## Table of calculated defect formation energy, maximum shift of a host atom and gap between filled and empty levels: point defects in crystals that contain aluminium

Below are 10 point defects in crystals that contain aluminium, each with its defect formation energy, maximum shift of a host atom and gap between filled and empty levels as calculated with LDA in VASP.

```
crystal      crystal structure                                                                       defect  defect formation energy (eV)  max. shift of a host atom (Å)  gap between filled and empty levels (eV)
InAlN2                   I-42d                                          Al-on-In antisite, cell of 32 atoms                         -2.58                            0.2                                      1.66
AlGa2In3N6                P31m                                          Ga-on-In antisite, cell of 36 atoms                         -1.44                            0.2                                      0.78
Al4AsP3                   Amm2  P-on-As antisite, −1.2% biaxial strain in the (001) plane, cell of 32 atoms                         -0.35                            0.1                                      1.14
Al2GaSbAs2                P3m1                  Ga-on-Al antisite (next to 1 As and 3 Sb), cell of 24 atoms                          0.06                            0.0                                      0.00
Al3Sb2As                  Imm2                                          Sb-on-As antisite, cell of 30 atoms                          0.64                            0.2                                      0.97
LiAlO2                    R-3m                                             F interstitial, cell of 29 atoms                          2.23                            0.4                                      0.95
Al4GaAs5                  Imm2                                            Ga interstitial, cell of 31 atoms                          2.75                            0.2                                      0.00
Al5GaSb4As2                 C2                         Sb vacancy (next to 3 Al and 1 Ga), cell of 35 atoms                          3.04                            0.7                                      0.00
YSc2AlN4                  P2/m                     N vacancy (next to 1 Al, 3 Sc and 2 Y), cell of 31 atoms                          3.73                            0.2                                      0.00
Al7GaN8                     Cm                                    N vacancy (site 8 of 8), cell of 31 atoms                          6.27                            0.1                                      0.00
```

Ranking the crystals by defect formation energy and by gap between filled and empty levels gives broadly opposite orders, with a higher defect formation energy usually meaning a smaller gap between filled and empty levels. Counter to this tendency, the gap between filled and empty levels of the Sb-on-As antisite in Al3Sb2As (0.97 eV) is larger than that of the Ga-on-In antisite in AlGa2In3N6 (0.78 eV), even though the defect formation energy of the Sb-on-As antisite in Al3Sb2As is higher (0.64 eV vs -1.44 eV). For the 5 crystals that contain gallium, the mean gap between filled and empty levels comes to 0.16 eV. The remaining crystals average 0.94 eV. The defects are neutral, and their energies refer to atoms exchanged with the pure elements.